# Table of mean nearest-neighbour distance, density of states near the Fermi level and work function for films with (001) faces that contain tungsten

For 10 films with (001) faces that contain tungsten, mean nearest-neighbour distance, density of states near the Fermi level and work function were calculated with PBEsol in VASP and are given in the table.

| crystal | crystal structure | film | mean nearest-neighbour distance (Å) | DOS within 0.2 eV of the Fermi level (states/eV per atom) | work function (eV) |
|---|---|---|---|---|---|
| VWC2(001) | – | 8 Å, W at the surface | 2.02 | 0.552 | 4.49 |
| WMo2Si6(001) | Immm | 4.8 Å | 2.54 | 0.813 | 4.82 |
| TaNbWSi6(001) | – | 13 Å, W at the surface | 2.54 | 0.469 | 4.56 |
| Ti2WSi6(001) | C2/m | 9.1 Å | 2.57 | 0.557 | 4.94 |
| NbWSi(001) | – | 10 Å, Si at the surface | 2.61 | 0.667 | 4.62 |
| W3Si4As2(001) | – | 12 Å, As at the surface | 2.61 | 0.669 | 4.90 |
| NbWMo2(001) | – | 10 Å, Nb at the surface | 2.64 | 0.676 | 3.71 |
| ReW2(001) | Fmmm | 13.3 Å | 2.66 | 0.936 | 5.04 |
| W(001) | – | 14 Å, W at the surface | 2.68 | 0.733 | 4.23 |
| Ta2W7(001) | – | 14 Å, Ta at the surface | 2.72 | 0.892 | 4.17 |

- Of the crystals listed, ReW2(001) had the highest density of states near the Fermi level, 0.936 states/eV per atom, and TaNbWSi6(001) the lowest density of states near the Fermi level, 0.469 states/eV per atom.
- Where the mean nearest-neighbour distance was larger, the density of states near the Fermi level was mostly higher too.
- NbWSi(001) and WMo2Si6(001) did not fit the tendency. NbWSi(001) had the larger mean nearest-neighbour distance, 2.61 Å against 2.54 Å, and still the lower density of states near the Fermi level, 0.667 states/eV per atom against 0.813 states/eV per atom.
- Of the crystals listed, 3 contain niobium. Their mean density of states near the Fermi level was 0.604 states/eV per atom, that of the others 0.736 states/eV per atom.
- The mean nearest-neighbour distance was almost equal for ReW2(001) and W(001), at 2.66 Å and 2.68 Å, while the density of states near the Fermi level differed clearly, at 0.936 states/eV per atom and 0.733 states/eV per atom.